## Maximum atomic spin moment and density of states near the Fermi level of point defects in crystals that contain nickel

None of the values below were measured. The maximum atomic spin moment and density of states near the Fermi level of these 8 point defects in crystals that contain nickel were calculated with r2SCAN in VASP 6.6.1. Structural relaxation was done beforehand, with PBE.

| crystal | crystal structure | defect | max. spin moment of an atom (μB) | DOS within 0.4 eV of the Fermi level (states/eV per atom) |
|---|---|---|---|---|
| MnInNi2 | Heusler | In-on-Ni antisite, cell of 32 atoms | 3.9 | 0.55 |
| MnNi | CsCl type | Ni-on-Mn antisite, cell of 32 atoms | 3.8 | 0.49 |
| Fe3Co2Ni | Cmmm | Co vacancy, cell of 23 atoms | 3.1 | 0.66 |
| FeNi | P4mm | 25% Al | 3.0 | 0.66 |
| Fe6NiPt | Fm-3m | Fe-on-Ni antisite, cell of 32 atoms | 3.0 | 0.88 |
| FeNiN | P4/mmm | Ni vacancy, cell of 23 atoms | 2.8 | 0.65 |
| Ni3Ag3Sn2 | P-4m2 | 16.7% Fe | 2.8 | 0.51 |
| BaNiS2 | P4/nmm | 25% Al | 1.1 | 0.23 |

Whatever connection there may be between density of states near the Fermi level and maximum atomic spin moment, it does not show up in these numbers. Looking at maximum atomic spin moment alone, the In-on-Ni antisite in MnInNi2 leads with 3.9 μB, and BaNiS2 with 25% Al trails with 1.1 μB.